Calculated band gap and density across crystals of four elements

Here we have 6 crystals of four elements. Their band gap and density were computed with vdW-DF-cx, using Quantum ESPRESSO.

```
crystal     structure  band gap (eV)  density (g/cm³)
CuBiTeCl2        Cmcm           0.96              6.4
GaInTl2Se4      I-42m           0.44              7.2
CuBiSCl2         Cmcm           0.66              5.9
Cs2GaInSe4      I-42m           1.84              5.1
HfNbPC         P4/mmm           0.00              9.2
HfNbCN         P4/mmm           0.00             10.9
```

If you compare crystals two at a time, the one with the larger band gap mostly has the lower density. Look at CuBiTeCl2 and CuBiSCl2 to see that the rule is not strict: CuBiTeCl2 has a larger band gap (0.96 eV against 0.66 eV), but a higher density (6.4 g/cm³ against 5.9 g/cm³).